# Films with (11-20) faces: minimum direct gap and electron affinity

This table covers 8 films with (11-20) faces. It shows minimum direct gap and electron affinity. These were computed with LDA, using GPAW 26.7.0.

```
crystal          crystal structure             film  minimum direct gap (eV)  electron affinity (eV)
SiGe2Sn(11-20)                P3m1  6.1 Å, H-capped                    2.050                   3.375
MgZn3O4(11-20)                P3m1            4.8 Å                    1.873                   4.195
K2BrCl(11-20)                 R-3m            4.4 Å                    4.280                   1.770
CaZrO3(11-20)                 P3m1            7.1 Å                    3.644                   1.314
Pb3TeSeS(11-20)               P3m1            6.4 Å                    0.723                   4.301
MgZnO2(11-20)                 R-3m            7.4 Å                    0.978                   3.971
NaYF4(11-20)                  R-3m            7.7 Å                    6.164                   1.583
LiBSe2(11-20)                 P3m1            3.5 Å                    2.421                   3.588
```

Crystals with a larger electron affinity mostly have a smaller minimum direct gap. The tendency does not hold for MgZn3O4(11-20) and MgZnO2(11-20). The electron affinity is 4.195 eV for MgZn3O4(11-20) and 3.971 eV for MgZnO2(11-20). The minimum direct gap is 1.873 eV for MgZn3O4(11-20) and 0.978 eV for MgZnO2(11-20), so larger for MgZn3O4(11-20). The largest electron affinity in the table belongs to Pb3TeSeS(11-20). The smallest belongs to CaZrO3(11-20).